Table: maximum atomic spin moment and volume per atom of crystals that contain copper

For 6 crystals that contain copper, the maximum atomic spin moment and volume per atom were calculated with PBE using VASP. The results are tabulated below.

```
crystal	structure	max. spin moment of an atom (μB)	volume per atom (Å³)
Fe2Cu3Pd5B2	F-43m	2.54	12.54
Fe2CuSb	I-42m	2.45	15.12
CuSO4	Pmn2_1	0.56	13.17
Ta2Cu2O7	C2/m	0.58	18.53
Ni7Cu	Fm-3m	0.60	11.00
Mn3Cu3Sn2	Amm2	2.83	14.81
```

The maximum atomic spin moment was largest for Mn3Cu3Sn2 (2.83 μB) and smallest for CuSO4 (0.56 μB). No clear tendency linked the maximum atomic spin moment to the volume per atom among these crystals.